**Computed maximum shift of a host atom and outward shift of the neighbours of silicon vacancies**

Calculated maximum shift of a host atom and outward shift of the neighbours are given here for 18 silicon vacancies. The method is PET-OMat-S, and the program is UPET.

| crystal | crystal structure | defect | max. shift of a host atom (Å) | mean outward shift of neighbours (Å) |
|---|---|---|---|---|
| SiGeO4 | I-4 | Si vacancy, cell of 29 atoms | 0.93 | -0.197 |
| Mg2SiO4 | spinel | Si vacancy, cell of 27 atoms | 0.72 | 0.681 |
| SiGe | I-4m2 | Si vacancy (next to 4 Si), −0.8% biaxial strain in the (001) plane, cell of 29 atoms | 0.40 | -0.395 |
| Si4GeSn2C5 | P3m1 | Si vacancy (site 1 of 4), cell of 35 atoms | 0.39 | 0.097 |
| Co2SiO4 | spinel | Si vacancy, cell of 27 atoms | 0.38 | 0.380 |
| Si3Ge2 | R3m | Si vacancy (site 6 of 6), cell of 39 atoms | 0.38 | -0.141 |
| SiSnC2 | P-4m2 | Si vacancy, cell of 31 atoms | 0.35 | 0.349 |
| TiSi4C5 | R3m | Si vacancy (site 1 of 4), cell of 39 atoms | 0.27 | 0.245 |
| Ta3NbSi4C8 | I-4m2 | Si vacancy, cell of 31 atoms | 0.27 | 0.248 |
| Ta2Si3C5 | R3m | Si vacancy (site 1 of 3), cell of 39 atoms | 0.26 | 0.221 |
| Si3GeO8 | Cmmm | Si vacancy (site 1 of 2), cell of 23 atoms | 0.18 | 0.123 |
| YTaSi2O8 | I-4m2 | Si vacancy (site 2 of 2), cell of 35 atoms | 0.15 | 0.135 |
| SiO2 | P4_2/mnm | Si vacancy, cell of 23 atoms | 0.15 | 0.119 |
| LaTi3Si4 | Pm | Si vacancy (site 3 of 4), cell of 31 atoms | 0.14 | 0.015 |
| SrTiSi2 | Pmc2_1 | Si vacancy (4-fold site), cell of 31 atoms | 0.11 | -0.078 |
| LaMnSi | P4/nmm | Si vacancy, cell of 23 atoms | 0.08 | -0.073 |
| Hf5Si3 | P6_3/mcm | Si vacancy, cell of 31 atoms | 0.08 | -0.004 |
| PdSi | Pnma | Si vacancy, cell of 31 atoms | 0.08 | 0.018 |

Sorting the table by the maximum shift of a host atom does not bring the outward shifts of the neighbours into any clear order.